Below you will find 9 crystals of space group P6_3/mmc that contain oxygen, together with their band gaps. These numbers were calculated using VASP and SCAN. A separate method, PBE, was used to relax the crystal structures before these calculations were run. The mean atomic mass is fixed by the formula alone, so it does not depend on the calculations.

| crystal | mean atomic mass (u) | band gap (eV) |
|---|---|---|
| GaInO3 | 47 | 1.778 |
| ScInO3 | 42 | 2.641 |
| GaCuO2 | 41 | 1.020 |
| AlInO3 | 38 | 2.675 |
| NaNbO2 | 37 | 1.584 |
| SrTiO3 | 37 | 2.157 |
| YScO3 | 36 | 3.659 |
| GeO2 | 35 | 3.222 |
| SiO2 | 20 | 5.917 |

In most cases, a crystal whose mean atomic mass is higher has a smaller band gap. Compared with NaNbO2, ScInO3 has the higher mean atomic mass (42 u against 37 u), yet its band gap of 2.641 eV is larger than the 1.584 eV of NaNbO2.